Crystals of space group Imm2: band gaps

We calculated the band gaps for 11 crystals of space group Imm2, using PBEsol in Quantum ESPRESSO, and collected the results in the table that follows. The crystal structures were relaxed beforehand with PBE, and these calculations start from those structures. Keep in mind that the mean atomic mass is fixed by the formula and isn't calculated.

| crystal | mean atomic mass (u) | band gap (eV) |
|---|---|---|
| TaNbAsP | 94.94 | 0.000 |
| In3SbP2 | 88.03 | 0.000 |
| TaNbP2 | 83.95 | 0.000 |
| Sc2GeTe2Se2 | 82.24 | 0.153 |
| ZrHf2CN2 | 81.37 | 0.000 |
| Ga3SbP2 | 65.48 | 0.355 |
| HfNb2Mo2C5 | 61.63 | 0.000 |
| Al3SbP2 | 44.11 | 0.650 |
| Si5Sn | 43.19 | 0.244 |
| B3SbP2 | 36.02 | 0.491 |
| MgZn2O3 | 33.84 | 1.349 |

The series B3SbP2 0.491 eV, Al3SbP2 0.650 eV, Ga3SbP2 0.355 eV, In3SbP2 0.000 eV swaps a single element for the next one down its group, yet the band gap follows no steady direction. On the whole, the higher the mean atomic mass, the smaller the band gap, as a rule rather than without fail. The tendency does not hold for every pair. Sc2GeTe2Se2 has the higher mean atomic mass (82.24 u against 61.63 u for HfNb2Mo2C5), yet its band gap of 0.153 eV is larger than that of HfNb2Mo2C5, at 0.000 eV. Of the crystals here, 3 contain niobium. Their mean band gap is 0.000 eV, against 0.405 eV for the others.